Computed Young's modulus, minimum optical phonon frequency and Poisson's ratio of crystals of three elements

The table lists the Young's modulus, minimum optical phonon frequency and Poisson's ratio of 9 crystals of three elements, calculated with PBEsol in VASP 6.6.1.

```
crystal               Young's modulus (GPa)  min. optical phonon at Γ (cm⁻¹)  Poisson's ratio
LiZnN (half-Heusler)                    224                            340.5             0.20
VMoC (P3m1)                             385                            230.1             0.25
CaSiN2 (I-42d)                          198                            158.4             0.27
Si4SnC5 (I-4m2)                         370                            139.6             0.19
SrZn2P2 (P-3m1)                         110                             81.2             0.24
Ga3B2P5 (R3m)                           171                             64.5             0.23
Ga4AsP3 (R3m)                           126                             59.3             0.24
YAgS2 (R-3m)                             50                             43.1             0.39
Hg3Se2S (I-4m2)                          40                             19.8             0.38
```

Crystals with a higher minimum optical phonon frequency mostly have a higher Young's modulus as well. LiZnN and VMoC go the other way. LiZnN has the higher minimum optical phonon frequency, 340.5 cm⁻¹ against 230.1 cm⁻¹, and still its Young's modulus is lower, 224 GPa against 385 GPa. VMoC tops the table in Young's modulus with 385 GPa. Hg3Se2S sits at the bottom with 40 GPa.